## Table of band gap and mean nearest-neighbour distance for crystals that contain tellurium

For 10 crystals that contain tellurium, the table gives the band gap and mean nearest-neighbour distance as we calculate them with r2SCAN+rVV10, using VASP 6.6.1. Unlike the other columns, the mean atomic mass follows directly from the formula.

| crystal | band gap (eV) | mean nearest-neighbour distance (Å) | mean atomic mass (u) |
|---|---|---|---|
| In8Te6SeS (Cmm2) | 0.000 | 2.899 | 112 |
| NbTe2 (P6_3/mmc) | 0.000 | 2.802 | 116 |
| ZrTe3 (P2_1/m) | 0.000 | 2.904 | 119 |
| GeTe (zinc blende) | 0.000 | 2.888 | 100 |
| Ge4Te3Se (Pm) | 0.323 | 2.736 | 94 |
| Te2C (Cmce) | 0.567 | 1.910 | 89 |
| YTeCl (P6_3mc) | 1.837 | 2.866 | 84 |
| MgCdTe2 (P-4m2) | 1.998 | 2.795 | 98 |
| BeTe (zinc blende) | 2.294 | 2.445 | 68 |
| MgTe (zinc blende) | 3.089 | 2.788 | 76 |

The mean atomic mass tends to rise with the mean nearest-neighbour distance: where the mean nearest-neighbour distance is larger, the mean atomic mass is mostly higher too. GeTe and NbTe2 go against this tendency: GeTe has the larger mean nearest-neighbour distance (2.888 Å against 2.802 Å), yet its mean atomic mass is lower, 100 u against 116 u. Of all entries, ZrTe3 shows the largest mean nearest-neighbour distance (2.904 Å) and Te2C the smallest mean nearest-neighbour distance (1.910 Å).